We calculate the mean nearest-neighbour distance, band gap and density of 11 crystals of space group R-3m. We use optB88-vdW and run the calculations in CP2K 2026.2. The table below shows the results. No calculation gives the mean atomic mass. We take it from the formula.

| crystal | mean atomic mass (u) | mean nearest-neighbour distance (Å) | band gap (eV) | density (g/cm³) |
|---|---|---|---|---|
| YTlSe2 | 113 | 2.998 | 1.292 | 6.386 |
| Hf2SiC | 99 | 2.415 | 0.000 | 10.537 |
| Y2TeSe | 96 | 2.923 | 0.000 | 5.965 |
| Sc4Te5Se | 90 | 2.866 | 0.304 | 5.075 |
| NaInSe2 | 74 | 2.873 | 0.862 | 4.931 |
| Sb2S3 | 68 | 2.768 | 0.234 | 4.484 |
| NaInS2 | 50 | 2.735 | 1.704 | 3.887 |
| NaInO2 | 42 | 2.297 | 1.865 | 5.455 |
| RbScO2 | 41 | 2.339 | 3.240 | 4.562 |
| Si4Ge | 37 | 2.372 | 0.714 | 2.919 |
| C | 12 | 1.426 | 0.000 | 2.202 |

The series NaInO2 1.865 eV, NaInS2 1.704 eV, NaInSe2 0.862 eV changes one element down a group. The band gap shrinks at every step. In this table the band gap and the mean atomic mass show no clear relation.